### Computed minimum optical phonon frequency and mean nearest-neighbour distance in crystals that contain hafnium

The table below lists the minimum optical phonon frequency and mean nearest-neighbour distance of 18 crystals that contain hafnium. I calculated all values with MACE-MPA-0+D3(BJ) in MACE.

| crystal | structure | min. optical phonon at Γ (cm⁻¹) | mean nearest-neighbour distance (Å) |
|---|---|---|---|
| Sc2HfSiO7 | Cm | 87.2 | 1.826 |
| RbScHf2O6 | Amm2 | 85.3 | 2.101 |
| Ba3ZrHf2O9 | Cmmm | 80.5 | 2.263 |
| HfZnO3 | R3c | 41.0 | 1.999 |
| HfPt2Se6 | C2/m | 28.1 | 2.543 |
| Zr3HfS8 | P-4m2 | -28.1 | 2.536 |
| HfTiS4 | I4_1/amd | -36.4 | 2.279 |
| ZrHfTiSiS8 | I-4 | -76.7 | 2.295 |
| BaCaHf2O6 | I-42m | -104.2 | 2.192 |
| Sr2CaHf2O7 | I4mm | -112.6 | 2.161 |
| NaHf2BiO6 | I-42m | -150.6 | 2.163 |
| KYHf2O6 | I-42m | -162.7 | 2.172 |
| Hf3Si3N8 | P-6 | -176.6 | 1.820 |
| SrHfAl2O6 | I-42m | -221.4 | 1.983 |
| SrHfAl2O6 | R32 | -231.1 | 1.961 |
| BaMgHfTiO6 | F-43m | -253.3 | 2.143 |
| Ba3HfTi2O9 | Cmmm | -259.2 | 2.166 |
| MgHfTiPbO6 | F-43m | -269.6 | 2.129 |

The largest mean nearest-neighbour distance in the table belongs to HfPt2Se6 (2.543 Å), the smallest to Hf3Si3N8 (1.820 Å). Sorting the table by mean nearest-neighbour distance does not bring the minimum optical phonon frequency values into any recognizable order. Imaginary phonon frequencies appear in the table as negative values. Whenever one turns up, we can conclude that the structure is not stable in this form.